Maximum zone-centre phonon frequency without LO shift, density of states near the Fermi level and elastic constant C12 for a set of crystals of four elements

Each row gives one of 10 crystals of four elements. The columns hold the maximum zone-centre phonon frequency without LO shift, density of states near the Fermi level and elastic constant C12, as calculated with LDA in CP2K 2026.2.

\begin{tabular}{lrrrr}
\hline
crystal & structure & max. phonon at Γ, no LO shift (cm⁻¹) & DOS within 0.2 eV of the Fermi level (states/eV per atom) & C12 (GPa) \\
\hline
GaIn2BiP2 & P3m1 & 346.13 & 0.033 & 42.19 \\
ZnPb2Te2S & P-3m1 & 196.32 & 0.052 & 48.42 \\
InBiSb2Te6 & R3m & 164.29 & 0.077 & 30.20 \\
GaSbTe2Se & R3m & 188.34 & 0.184 & 52.25 \\
Ga2InSbN4 & P-42m & 578.08 & 0.225 & 116.54 \\
Sn2TeSeS2 & P3m1 & 313.45 & 0.228 & 44.76 \\
SnSb2Te2Se2 & R-3m & 166.06 & 0.258 & 42.41 \\
AlIn2Sb2N & I-4m2 & 370.05 & 0.309 & 77.97 \\
ScInGeTe4 & R3m & 243.39 & 0.332 & 31.73 \\
AlBPN & P-6m2 & 1048.44 & 0.462 & 155.14 \\
\hline
\end{tabular}

The highest elastic constant C12 here is 155.14 GPa, for AlBPN. The lowest is 30.20 GPa, for InBiSb2Te6. Where the maximum zone-centre phonon frequency without LO shift is higher, the elastic constant C12 is mostly higher too. GaIn2BiP2 has a higher maximum zone-centre phonon frequency without LO shift than GaSbTe2Se, at 346.13 cm⁻¹ against 188.34 cm⁻¹. Yet its elastic constant C12 is lower, at 42.19 GPa against 52.25 GPa. Averaged over the 3 crystals that contain nitrogen, the elastic constant C12 is 116.55 GPa. Averaged over all others, it is 41.71 GPa.